Calculation results for crystals of space group Pn-3m, mean nearest-neighbour distance and density

Calculations with PW91 in SIESTA gave the mean nearest-neighbour distance and density of 6 crystals of space group Pn-3m. These values are collected in the table.

```
crystal  mean nearest-neighbour distance (Å)  density (g/cm³)
Mg3Sb2                                 2.903              3.5
Zn3Bi2                                 2.834              7.3
Mg3As2                                 2.713              3.0
Mg3P2                                  2.635              2.0
Zn3As2                                 2.582              5.4
Zn3P2                                  2.484              4.5
```

No clear trend links the mean nearest-neighbour distance to the density in these crystals. One element moves down a group in the series Mg3P2 2.635 Å, Mg3As2 2.713 Å, Mg3Sb2 2.903 Å. The mean nearest-neighbour distance goes up every time. The mean nearest-neighbour distance is largest for Mg3Sb2 and smallest for Zn3P2. The values are 2.903 Å and 2.484 Å.